The following entries cover 9 crystals of four elements. Their birefringence, refractive index and band gap are calculated values, obtained with LDA in Quantum ESPRESSO 7.5. Before these calculations, the structures were relaxed with PBEsol. The column of mean atomic mass is fixed by the formula of each crystal and is not a computed result.

| crystal | birefringence, extraordinary less ordinary index | long-wavelength refractive index | band gap (eV) | mean atomic mass (u) |
|---|---|---|---|---|
| Sr2ZrTiO6 (Fm-3m) | 0.0000 | 2.30 | 2.414 | 41.0 |
| BaTiB2O6 (R-3) | -0.2587 | 2.05 | 2.558 | 30.3 |
| CsKCd2Cl6 (Fm-3m) | 0.0000 | 1.89 | 1.480 | 61.0 |
| Cs2LiLaCl6 (Fm-3m) | 0.0000 | 1.75 | 4.820 | 62.4 |
| Cs2NaYCl6 (Fm-3m) | 0.0000 | 1.70 | 4.930 | 59.0 |
| Cs2NaLaCl6 (Fm-3m) | 0.0000 | 1.68 | 4.984 | 64.0 |
| CsKHCl (P4mm) | -0.0391 | 1.64 | 2.585 | 52.1 |
| NaCNO (R3m) | 0.2656 | 1.49 | 4.174 | 16.3 |
| CsKH2F4 (I422) | -0.0108 | 1.43 | 6.197 | 31.3 |

At one end of the range stands Sr2ZrTiO6, with a refractive index of 2.30. At the other stands CsKH2F4, with 1.43. The band gap and the refractive index broadly move in opposite directions: where the former is larger, the latter is usually lower. Compared with CsKHCl, Cs2LiLaCl6 has the larger band gap (4.820 eV against 2.585 eV) and yet the higher refractive index (1.75 against 1.64). Among the entries, 3 crystals contain oxygen. Their mean refractive index is 1.95, while that of the others is 1.68.

Band gaps from LDA tend to fall below the measured ones.